## Log entry, crystals of two elements: maximum atomic spin moment, mean nearest-neighbour distance and density

What follows are 10 crystals of two elements with their maximum atomic spin moment, mean nearest-neighbour distance and density. Every value comes from our own r2SCAN calculations in VASP 6.6.1.

| crystal | structure | max. spin moment of an atom (μB) | mean nearest-neighbour distance (Å) | density (g/cm³) |
|---|---|---|---|---|
| VO2 | I4_1/amd | 1.13 | 1.8979 | 4.2 |
| FeS | rock salt | 3.62 | 2.4983 | 4.7 |
| FeSe | rock salt | 3.57 | 2.6238 | 6.2 |
| Mn3Sn | Fm-3m | 3.83 | 2.7641 | 7.2 |
| TmSb | rock salt | 1.55 | 3.1037 | 8.1 |
| InFe5 | Cmmm | 2.86 | 2.5035 | 8.2 |
| ErZn | CsCl type | 2.78 | 3.0484 | 8.9 |
| MnPd | P4/mmm | 4.16 | 2.7011 | 8.9 |
| CoNi3 | Cu3Au type | 1.98 | 2.4643 | 9.2 |
| MnIr | P4/mmm | 3.41 | 2.6555 | 14.9 |

The maximum atomic spin moment ranges from 1.13 μB for VO2 up to 4.16 μB for MnPd. Do not look for a trend between the mean nearest-neighbour distance and the maximum atomic spin moment here, because the table does not show one.

The mean maximum atomic spin moment is 3.80 μB among the 3 crystals that contain manganese and 2.50 μB among the rest. The mean nearest-neighbour distance barely differs between FeS (2.4983 Å) and CoNi3 (2.4643 Å). The maximum atomic spin moment does: 3.62 μB against 1.98 μB.